For 10 crystals of space group I4_1/a that contain oxygen, band gaps were calculated with VASP at the PBEsol level, and the results are collected below. As input, the calculations used structures previously relaxed with PBE. Mean atomic masses were taken from the formulas, not from the calculations.

| crystal | band gap (eV) | mean atomic mass (u) |
|---|---|---|
| BaWO4 | 4.631 | 64.2 |
| HfSnO4 | 2.792 | 60.2 |
| ZrHfO4 | 4.219 | 55.6 |
| BaTeO4 | 2.553 | 54.8 |
| GeSnO4 | 0.874 | 42.6 |
| ZrGeO4 | 3.689 | 38.0 |
| KRuO4 | 0.000 | 34.0 |
| ZrTiO4 | 3.130 | 33.8 |
| ScNbO4 | 3.310 | 33.6 |
| CaMoO4 | 3.349 | 33.3 |

No clear connection between band gap and mean atomic mass appears in these results. The largest band gap in the table belongs to BaWO4, at 4.631 eV, and the smallest to KRuO4, at 0.000 eV.